### Electron affinity and band gap of films with (101) faces

The electron affinity and band gap shown here were calculated for 6 films with (101) faces with the unnamed code at the r2SCAN+D3(BJ) level.

| crystal | crystal structure | film | electron affinity (eV) | band gap (eV) |
|---|---|---|---|---|
| Zr5S2O8(101) | – | 15 Å, S at the surface | 4.8 | 2.580 |
| BeO(101) | P4_2/mnm | 4.6 Å | 1.5 | 5.996 |
| SnO2(101) | rutile | 10.8 Å | 6.2 | 1.338 |
| Zr5Se2O8(101) | – | 15 Å, Se at the surface | 4.6 | 1.641 |
| ZrO2(101) | P4_2/nmc | 14.7 Å | 2.9 | 4.173 |
| SiO2(101) | rutile | 9.0 Å | 2.3 | 4.936 |

Band gap and electron affinity mostly change in opposite directions, with larger band gaps going along with smaller electron affinities. The trend does not always hold. Zr5S2O8(101) has a larger band gap than Zr5Se2O8(101) (2.580 eV against 1.641 eV), yet its electron affinity is larger: 4.8 eV compared with 4.6 eV. At 5.996 eV, the band gap of BeO(101) is the largest in the table. At 1.338 eV, that of SnO2(101) is the smallest.